**Point defects in crystals that contain platinum, calculated outward shift of the neighbours and defect formation energy**

For 11 point defects in crystals that contain platinum, the outward shift of the neighbours and defect formation energy were calculated with r2SCAN+D3(BJ) in VASP. The values are given below.

\begin{tabular}{lrrrr}
\hline
crystal & crystal structure & defect & mean outward shift of neighbours (Å) & defect formation energy (eV) \\
\hline
PtPBr & P3m1 & Br-on-Pt antisite, cell of 27 atoms & 0.6 & 1.345 \\
PtS2 & CdI2 type & Pt vacancy, cell of 26 atoms & 0.2 & 2.339 \\
Pt2SnSe6 & P-3m1 & Sn-on-Pt antisite, cell of 36 atoms & 0.2 & -0.047 \\
Pt2SnSe3S3 & P3m1 & Pt vacancy (next to 6 S), cell of 35 atoms & 0.1 & 5.043 \\
PtSe2 & CdI2 type & Se-on-Pt antisite, cell of 27 atoms & 0.1 & 2.718 \\
Pt3Se4S2 & P3m1 & S vacancy (site 1 of 2), cell of 35 atoms & 0.1 & 2.083 \\
HfPtSe2S2 & Pm & S-on-Pt antisite, cell of 24 atoms & 0.0 & 2.281 \\
PtSn3Se8 & P2/m & Se vacancy (site 3 of 4), cell of 23 atoms & 0.0 & 1.700 \\
PtSn3S8 & C2/m & Sn vacancy (site 1 of 2), cell of 23 atoms & 0.0 & 3.659 \\
PtSnSe4 & P-3m1 & Sn-on-Se antisite (next to 3 Sn), cell of 24 atoms & 0.0 & 1.675 \\
Pt3TeSe5 & P3m1 & Se-on-Te antisite, cell of 36 atoms & 0.0 & -0.165 \\
\hline
\end{tabular}

The defect formation energy is of no clear help in judging the outward shift of the neighbours for these crystals. Averaged over the 5 crystals that contain sulfur, the defect formation energy is 3.081 eV. Over the remaining crystals it is 1.204 eV. The defect formation energy of the Pt vacancy in Pt2SnSe3S3, 5.043 eV, is the highest defect formation energy in the table. At the other end stands the Se-on-Te antisite in Pt3TeSe5 with −0.165 eV.

Only neutral defects were considered, and atoms were taken as exchanged with the pure elements.